Using PBE+D3 in CP2K, we calculated the volume per atom and density of 7 crystals that contain indium, and the results are collected in the table below. Mean atomic masses come straight from the formulae rather than from the calculations.

```
crystal	structure	volume per atom (Å³)	density (g/cm³)	mean atomic mass (u)
In8AsP7	R3	24.1	5.202	75.6
MgInAg2	Heusler	19.4	7.600	88.7
Ga3InAs4	Amm2	24.9	5.207	78.0
In6As4PN	Pmm2	26.1	5.489	86.1
AlIn4As5	I-4m2	27.9	5.122	86.1
AlIn7AsN7	Pm	16.6	6.292	62.7
AlIn3As3N	P3m1	24.0	5.268	76.3
```

No crystal in the table has a volume per atom above that of AlIn4As5, which comes to 27.9 Å³, and none falls below that of AlIn7AsN7, at 16.6 Å³. A higher density tends to go with a smaller volume per atom in this table. The comparison of In6As4PN with In8AsP7 goes against the trend. With 5.489 g/cm³ to 5.202 g/cm³, In6As4PN has the higher density, but with 26.1 Å³ to 24.1 Å³, its volume per atom is the larger of the two. One might expect the roomier crystal to be the lighter, but In6As4PN is denser than In8AsP7. Its atoms weigh 86.1 u on average, against 75.6 u, and since density is mass per volume, that difference decides the matter.